Computed minimum direct gaps for a set of crystals of three elements

Listed below are 14 crystals of three elements together with their minimum direct gaps, as calculated with RPBE in PySCF. These calculations start from structures previously relaxed with PBEsol. The mean atomic mass is not a result of the calculations. It follows directly from the chemical formula.

```
crystal	structure	mean atomic mass (u)	minimum direct gap (eV)
NaBH4	P4_2/nmc	6.31	7.1
Sc3AlN4	Cmmm	27.23	0.3
Sc3GaN4	Cmmm	32.58	0.6
TiGeO3	cubic perovskite	33.70	2.2
Sc5InN6	P2/m	35.30	0.6
Sc3InN4	Cmmm	38.21	0.8
GaCuO2	P6_3/mmc	41.32	1.9
CsRb3H4	Pm-3m	49.17	2.7
GaInN2	P3m1	53.14	0.3
CdZnS2	P3m1	60.48	1.6
In4AsP3	R3m	78.39	0.3
CsRb3Se6	Cm	86.31	0.9
Cs3I2Br	P4/mmm	122.07	4.3
Pb3SeS2	P-3m1	127.45	0.4
```

The mean atomic mass does not follow the minimum direct gap in any recognisable way across this set. Along Sc3AlN4 0.3 eV, Sc3GaN4 0.6 eV, Sc3InN4 0.8 eV, in which one element descends its group of the periodic table, the minimum direct gap goes up with every step. Averaged over the 5 crystals that contain nitrogen, the minimum direct gap is 0.5 eV, compared with 2.4 eV for the remaining ones.